## Crystals of three elements: volume per atom, band gap and density

Using PBEsol+D3(BJ) in Quantum ESPRESSO, the volume per atom, band gap and density were calculated for 10 crystals of three elements, and the results are tabulated below. Mean atomic masses are taken from the formulae, not from the calculations.

```
crystal                    volume per atom (Å³)  band gap (eV)  mean atomic mass (u)  density (g/cm³)
GaAlN2 (P-4m2)                           10.752            2.9                    31             4.82
BaLiH3 (cubic perovskite)                11.670            2.2                    29             4.19
Mg3ZnSe4 (Pm-3m)                         18.953            0.0                    57             4.97
GaAlP2 (P-4m2)                           19.771            1.4                    40             3.33
SiC2N4 (Pn-3m)                           21.109            4.2                    15             1.22
CdZnS2 (P-4m2)                           21.140            1.4                    60             4.75
AlInP2 (P3m1)                            22.170            1.3                    51             3.82
ZnCdSe2 (P-4m2)                          24.277            0.8                    84             5.74
Mg3SbAs (Cmme)                           24.829            0.0                    54             3.61
K3ClO (Pm-3m)                            25.116            1.1                    34             2.23
```

As a tendency, a higher mean atomic mass goes with a smaller band gap. Compare CdZnS2 with K3ClO: the mean atomic mass is 60 u against 34 u, so higher for CdZnS2, while the band gap of CdZnS2 is larger, 1.4 eV against 1.1 eV. Splitting the table, the 3 crystals that contain zinc give a mean band gap of 0.7 eV, and the rest give 1.9 eV.

Band gaps calculated with PBEsol+D3(BJ) are usually smaller than measured ones.